Here we give the band gap on the k-point mesh and maximum atomic spin moment of 15 crystals of four elements. The values come from r2SCAN calculations in VASP. Before these calculations, all structures had been relaxed with PBE+U. A gap below 0.1 eV counts as zero. Unlike the other columns, the mean atomic mass follows directly from the formula.

| crystal | gap on the k-point mesh (eV) | mean atomic mass (u) | max. spin moment of an atom (μB) |
|---|---|---|---|
| BaNb2V2O9 (Cmc2_1) | 0.5 | 40.64 | 1.9 |
| Ca2Co2SiO7 (P-42_1m) | 1.2 | 28.18 | 2.9 |
| NaZn3FeF9 (P-6c2) | 0.0 | 31.85 | 3.7 |
| Rb2Fe3Ge5O14 (P-1) | 0.0 | 38.57 | 3.7 |
| SrYFe4O7 (C2) | 0.2 | 39.38 | 3.7 |
| Sc2MnNiO6 (P2_1/c) | 1.7 | 29.95 | 3.0 |
| RbNiBiF6 (Imma) | 3.2 | 51.90 | 1.8 |
| Zn2Cr3FeO8 (C2/m) | 1.1 | 33.61 | 4.1 |
| GaNiCuF6 (P321) | 0.2 | 33.99 | 1.7 |
| Na2Mn3SbO8 (P31c) | 1.3 | 32.90 | 3.8 |
| Li3Co3AgO6 (P1) | 0.5 | 30.88 | 1.7 |
| La3Cr5SiO14 (P3) | 0.9 | 40.38 | 2.9 |
| Sr5V2Cr3O14 (P1) | 0.0 | 38.33 | 2.7 |
| Ba2SrMn3O9 (P6_3/mmc) | 1.6 | 44.74 | 2.8 |
| Ni2PbSb3O8 (Ama2) | 0.0 | 58.42 | 1.8 |

Group the crystals that contain manganese. There are 3 of them, with a mean band gap on the k-point mesh of 1.5 eV. The others average 0.7 eV. We see no clear link between the band gap on the k-point mesh and the mean atomic mass in these data.